# Crystals that contain nitrogen compared by band gap and effective electron mass

I calculated the band gap and effective electron mass for 7 crystals that contain nitrogen with HSE06, using the unnamed code, and put the results in the table below. Structural relaxation was done separately, with r2SCAN, before any of these values were calculated. The mean atomic mass doesn't come out of the calculations at all. It is fixed by the formula.

```json
[
  {"crystal": "AlGa2In2N5 (I-4m2)", "band gap (eV)": 2.0, "electron mass (mₑ)": 0.169, "mean atomic mass (u)": 47},
  {"crystal": "Al6As5N (P31m)", "band gap (eV)": 1.6, "electron mass (mₑ)": 0.163, "mean atomic mass (u)": 46},
  {"crystal": "Al2AsN (Cm)", "band gap (eV)": 2.3, "electron mass (mₑ)": 0.217, "mean atomic mass (u)": 36},
  {"crystal": "AgC2N3 (Cmcm)", "band gap (eV)": 4.1, "electron mass (mₑ)": 0.436, "mean atomic mass (u)": 29},
  {"crystal": "CuCNO (Cm)", "band gap (eV)": 3.9, "electron mass (mₑ)": 1.311, "mean atomic mass (u)": 26},
  {"crystal": "Al6AsN5 (P31m)", "band gap (eV)": 4.0, "electron mass (mₑ)": 0.278, "mean atomic mass (u)": 26},
  {"crystal": "AlN (wurtzite)", "band gap (eV)": 5.6, "electron mass (mₑ)": 0.303, "mean atomic mass (u)": 20}
]
```

There is a general tendency for the band gap to be larger where the effective electron mass is larger, with some exceptions. One exception is CuCNO compared with AlN: the effective electron mass of CuCNO is larger (1.311 mₑ against 0.303 mₑ), but its band gap is smaller, at 3.9 eV against 5.6 eV. The effective electron mass ranges from 0.163 mₑ for Al6As5N up to 1.311 mₑ for CuCNO.